This entry records calculated mean nearest-neighbour distance and formation energy for 16 crystals that contain molybdenum. All values were obtained with r2SCAN as implemented in VASP 6.6.1.

| crystal | structure | mean nearest-neighbour distance (Å) | formation energy (eV/atom) |
|---|---|---|---|
| NbPt2Mo | Pmm2 | 2.7638 | −0.5379 |
| TaW2Mo | C2/c | 2.7618 | −0.0771 |
| CuIrMo2 | Pmm2 | 2.6887 | −0.0552 |
| NbAl3Mo4 | P4/mmm | 2.6346 | −0.0803 |
| Nb3Pt2Mo3 | R32 | 2.6081 | −0.3073 |
| WMoSi4 | P4/nmm | 2.5864 | −0.3854 |
| NiRuMo | C2/m | 2.5688 | 0.1128 |
| Cu3Mo | P-6m2 | 2.5612 | 0.2318 |
| MoAs2 | C2/m | 2.5447 | −0.2783 |
| MoTeS | R3m | 2.5268 | −0.5888 |
| Nb2Mo2Se5S | Pm | 2.5243 | −0.8047 |
| Mo3As2P | R32 | 2.5040 | −0.4025 |
| Ta4NbMo3C4 | Pm | 2.1498 | −0.4908 |
| Sr4WMoO8 | Cmmm | 2.1246 | −2.7659 |
| Ta2VMoO6 | R3 | 2.0317 | −2.3764 |
| CrW2MoO12 | Imm2 | 1.7670 | −1.9724 |

The formation energy ranges from −2.7659 eV/atom for Sr4WMoO8 to 0.2318 eV/atom for Cu3Mo. A higher formation energy generally goes together with a larger mean nearest-neighbour distance in this table. Comparing Cu3Mo with NbPt2Mo gives a counterexample. The formation energy is higher for Cu3Mo (0.2318 eV/atom against −0.5379 eV/atom), while the mean nearest-neighbour distance is smaller (2.5612 Å against 2.7638 Å). The 3 crystals that contain oxygen have a mean formation energy of −2.3716 eV/atom, the remaining ones a mean of −0.2818 eV/atom.